Below you'll find density of states near the Fermi level and Fermi velocity for 10 crystals that contain oxygen. These are calculated values. I used GPAW with PBE+U. The structures were relaxed first, with PBEsol. These calculations used them as they were. The mean atomic mass column comes straight from the formula, not from the calculations.

```
crystal  structure  DOS within 0.2 eV of the Fermi level (states/eV per atom)  mean Fermi velocity (×10⁵ m/s)  mean atomic mass (u)
PtSnO2        R-3m                                                       0.39                            4.96                    86
FeO      rock salt                                                       0.53                            3.75                    36
CuBiO2        P4mm                                                       0.16                            5.26                    76
InCuTeO       Pmm2                                                       0.28                            4.62                    80
LiNiSO         R3m                                                       0.60                            2.66                    28
ZnCoTeO       P3m1                                                       0.49                            3.54                    67
ZnCuO2         R3m                                                       0.56                            2.70                    40
CoPdO2        R-3m                                                       0.94                            2.02                    49
ZnCuO2        P3m1                                                       0.56                            2.58                    40
MnFeSO         R3m                                                       0.45                            2.50                    40
```

The highest Fermi velocity in the table belongs to CuBiO2 (5.26 ×10⁵ m/s). The lowest belongs to CoPdO2 (2.02 ×10⁵ m/s). Fermi velocity and density of states near the Fermi level tend to go opposite ways. Where the Fermi velocity is higher, the density of states near the Fermi level is usually lower. Compare ZnCuO2 (R3m) with MnFeSO. ZnCuO2 (R3m) has a higher Fermi velocity (2.70 ×10⁵ m/s against 2.50 ×10⁵ m/s). Its density of states near the Fermi level, though, is higher: 0.56 states/eV per atom against 0.45 states/eV per atom.